# Calculated density and volume per atom of crystals of two elements

The following values of the density and volume per atom refer to 7 crystals of two elements and were obtained from SVWN5 calculations performed with VASP.

| crystal | structure | density (g/cm³) | volume per atom (Å³) |
|---|---|---|---|
| ZnS | P6_3mc | 4.346 | 18.62 |
| GaN | wurtzite | 6.297 | 11.04 |
| SnO2 | rutile | 7.016 | 11.89 |
| SiC | wurtzite | 3.267 | 10.19 |
| SrO | rock salt | 5.268 | 16.33 |
| BAs | zinc blende | 5.336 | 13.34 |
| GaN | zinc blende | 6.291 | 11.05 |

The density does not appear to follow the volume per atom in any systematic way for the crystals listed here. The density follows directly from two quantities: the mean atomic mass and the volume per atom. Their ratio, with mass in u and volume in Å³, becomes a density in g/cm³ after multiplication by 1.6605. The largest volume per atom in the table belongs to ZnS (18.62 Å³), the smallest to SiC (10.19 Å³).